Below are calculated mean nearest-neighbour distance and formation energy for 17 crystals of space group R3m that contain selenium. The method throughout is PET-MAD-S 1.6, and the code is UPET. Keep in mind that the mean atomic mass is fixed by the formula and is not an output of the calculations.

| crystal | mean nearest-neighbour distance (Å) | mean atomic mass (u) | formation energy (eV/atom) |
|---|---|---|---|
| CaZnSeS | 2.461 | 54 | -1.447 |
| Be4CdSe2S3 | 2.164 | 40 | -0.975 |
| Mg2ZnCd4Se7 | 2.577 | 80 | -0.970 |
| Zn7Se3S4 | 2.363 | 59 | -0.948 |
| Mg2Cd2Te3Se | 2.729 | 92 | -0.884 |
| MgGeSeS | 2.660 | 52 | -0.844 |
| Zn5Cd2Se7 | 2.478 | 79 | -0.818 |
| CsKPt4Se6 | 2.633 | 119 | -0.762 |
| Cd3PbSe4 | 2.690 | 108 | -0.670 |
| CdPbSe2 | 2.727 | 119 | -0.587 |
| Sn3Pb4Se2S5 | 2.967 | 107 | -0.577 |
| SnPbTeSe | 3.090 | 133 | -0.468 |
| TlBiTeSe | 3.094 | 155 | -0.451 |
| GeSn3Se4 | 2.719 | 93 | -0.357 |
| ZnSn3Te3Se | 2.790 | 110 | -0.269 |
| Hg2TeSe | 2.726 | 152 | -0.222 |
| Hg3PbTe2Se2 | 2.979 | 153 | -0.197 |

The highest formation energy belongs to Hg3PbTe2Se2, with -0.197 eV/atom, and the lowest formation energy to CaZnSeS, with -1.447 eV/atom. On the whole, the formation energy goes up as the mean atomic mass goes up. Expect some exceptions. For CsKPt4Se6 and GeSn3Se4 the rule breaks down. The mean atomic mass is 119 u for CsKPt4Se6 and 93 u for GeSn3Se4, while the formation energy is -0.762 eV/atom for CsKPt4Se6 and -0.357 eV/atom for GeSn3Se4, so the formation energy of CsKPt4Se6 is lower. Mg2Cd2Te3Se and GeSn3Se4 have nearly the same mean atomic mass, 92 u and 93 u, but clearly different values of the formation energy, -0.884 eV/atom and -0.357 eV/atom. Split the table in two: the 5 crystals that contain sulfur average -0.958 eV/atom in formation energy, and the rest average -0.555 eV/atom. Calculations of this kind do not tell us whether all of these crystals can be made, and some of them exist only on paper.